For 11 elemental crystals, Fermi velocity and longitudinal speed of sound were calculated with r2SCAN+rVV10 using VASP. The results are listed below.

<table>
<tr><th>crystal</th><th>structure</th><th>mean Fermi velocity (×10⁵ m/s)</th><th>longitudinal speed of sound (km/s)</th></tr>
<tr><td>Al</td><td>hcp</td><td>15.27</td><td>6.8</td></tr>
<tr><td>Au</td><td>fcc</td><td>14.26</td><td>3.2</td></tr>
<tr><td>Os</td><td>hcp</td><td>8.17</td><td>6.0</td></tr>
<tr><td>Pb</td><td>diamond</td><td>9.04</td><td>2.3</td></tr>
<tr><td>Mo</td><td>bcc</td><td>8.36</td><td>6.7</td></tr>
<tr><td>Ta</td><td>bcc</td><td>6.22</td><td>4.2</td></tr>
<tr><td>Pd</td><td>fcc</td><td>2.97</td><td>4.6</td></tr>
<tr><td>Ru</td><td>fcc</td><td>7.11</td><td>7.1</td></tr>
<tr><td>Ni</td><td>hcp</td><td>2.55</td><td>6.1</td></tr>
<tr><td>W</td><td>bcc</td><td>8.62</td><td>5.3</td></tr>
<tr><td>Cu</td><td>fcc</td><td>11.51</td><td>5.2</td></tr>
</table>

Longitudinal speed of sound is highest for Ru (7.1 km/s) and lowest for Pb (2.3 km/s). In this table, Fermi velocity and longitudinal speed of sound show no clear relation. The 3 crystals that have the hcp structure have a mean longitudinal speed of sound of 6.3 km/s. The others average 4.8 km/s.